## Table of band gap and electronic permittivity for crystals that contain chlorine

This table covers 14 crystals that contain chlorine. For each of them it gives the band gap and electronic permittivity. The values come from PBE+D3(BJ) calculations run in VASP.

```
crystal            band gap (eV)  electronic relative permittivity
SbAsI3Cl3 (P3)             2.407                             5.371
CdGeCl6 (R3)               2.454                             3.449
MgCl2 (Cmcm)               3.595                             2.677
CdCl2 (fluorite)           1.548                             4.337
CdCl2 (CdI2 type)          3.499                             3.501
ZrHfCl4F4 (P2)             4.004                             2.707
ZrHfI4Cl4 (P2)             1.913                             4.281
SbCl3 (R-3)                3.354                             3.537
CsCl (rock salt)           4.951                             2.421
YTeCl (P6_3mc)             1.401                             6.641
AlClO (Pmmn)               5.784                             3.066
Zr2BrN2Cl (Pmm2)           1.826                             5.629
SnCl4 (P2/c)               2.326                             3.479
BiCl3 (P-31m)              3.050                             3.947
```

Sorted by electronic permittivity, the table starts with CsCl at 2.421. It ends with YTeCl at 6.641. The table shows a tendency. A larger band gap usually comes with a lower electronic permittivity. An exception appears with BiCl3 and SnCl4. With 3.050 eV, BiCl3 has the larger band gap, while SnCl4 has 2.326 eV. The electronic permittivity of BiCl3, 3.947, is higher than the 3.479 of SnCl4.